Calculated minimum direct gaps of crystals with the antifluorite structure

Runs with WC in Elk 10.4.9 give the minimum direct gaps of 7 crystals with the antifluorite structure shown below. All structures were relaxed with PBEsol before these calculations. Unlike the other values, the mean atomic mass follows directly from the formula.

| crystal | mean atomic mass (u) | minimum direct gap (eV) |
|---|---|---|
| Li2O | 9.96 | 5.3 |
| Li2S | 15.31 | 4.2 |
| Li2Se | 30.95 | 3.3 |
| Ca2Si | 36.08 | 0.5 |
| Na2Se | 41.65 | 2.0 |
| Rb2S | 67.67 | 2.5 |
| Sr2Si | 67.78 | 0.2 |

Sorting by mean atomic mass roughly reverses the order by minimum direct gap: the higher the mean atomic mass, the smaller the minimum direct gap, on the whole. Not every pair follows the rule. The mean atomic mass of Rb2S is higher than that of Ca2Si, 67.67 u against 36.08 u, yet its minimum direct gap, 2.5 eV, is larger than that of Ca2Si, 0.5 eV. Compare Rb2S and Sr2Si. Their mean atomic masses nearly match at 67.67 u and 67.78 u, while their minimum direct gaps stand clearly apart at 2.5 eV and 0.2 eV.